### Calculated maximum atomic spin moment and volume per atom of crystals that contain nickel

The table lists the maximum atomic spin moment and volume per atom of 6 crystals that contain nickel. All values come from calculations with PW91 in VASP 6.6.1. The volumes that PW91 gives usually exceed the measured ones slightly, so the densities fall slightly short.

| crystal | structure | max. spin moment of an atom (μB) | volume per atom (Å³) |
|---|---|---|---|
| FeNi3 | Cu3Au type | 2.9 | 11.112 |
| NiPd | R-3m | 0.8 | 13.384 |
| FeNiPt | P3m1 | 2.8 | 13.199 |
| Ni2AgRh | P3m1 | 0.8 | 13.629 |
| Ni4N | Pm-3m | 0.7 | 10.394 |
| Ni3Pd | P4/mmm | 0.7 | 12.119 |

The volume per atom and the maximum atomic spin moment show no clear relation in this table.